Below are the Young's modulus, Poisson's ratio, formation energy and mean nearest-neighbour distance of 12 crystals of space group Imm2. All values were calculated with r2SCAN using VASP.

| crystal | Young's modulus (GPa) | Poisson's ratio | formation energy (eV/atom) | mean nearest-neighbour distance (Å) |
|---|---|---|---|---|
| In3AsP2 | 84 | 0.2817 | -0.3749 | 2.5695 |
| Al2InSb3 | 73 | 0.2645 | -0.2506 | 2.6975 |
| Ga3Sb2As | 93 | 0.2384 | -0.2869 | 2.5287 |
| Al3AsP2 | 125 | 0.2572 | -0.7055 | 2.3820 |
| Ga2InAs2P | 107 | 0.2505 | -0.4352 | 2.4228 |
| CdHg4Te5 | 37 | 0.3462 | -0.2646 | 2.8435 |
| Cd3SeS2 | 45 | 0.3732 | -0.7779 | 2.5643 |
| CdHg4Se5 | 38 | 0.3743 | -0.3392 | 2.6714 |
| TaNbP2 | 297 | 0.2574 | -1.0579 | 2.5309 |
| Al2InP3 | 116 | 0.2678 | -0.6177 | 2.3916 |
| CdHg4S5 | 42 | 0.3824 | -0.3129 | 2.5610 |
| In3SbAsP | 70 | 0.2841 | -0.2996 | 2.6515 |

Where the Poisson's ratio is higher, the Young's modulus is usually lower. The trend does not hold for TaNbP2 compared with Ga3Sb2As. With 0.2574 against 0.2384, TaNbP2 has the higher Poisson's ratio, but its Young's modulus of 297 GPa is higher than that of Ga3Sb2As, which is 93 GPa. CdHg4Te5 and CdHg4S5 break the tendency too, since CdHg4S5 reaches the higher Poisson's ratio (0.3824 against 0.3462) but ends up with the higher Young's modulus (42 GPa against 37 GPa). The Young's modulus ranges from 37 GPa for CdHg4Te5 up to 297 GPa for TaNbP2. If we take only the 4 crystals that contain cadmium, their mean Young's modulus is 40 GPa, while the rest of the table averages 121 GPa.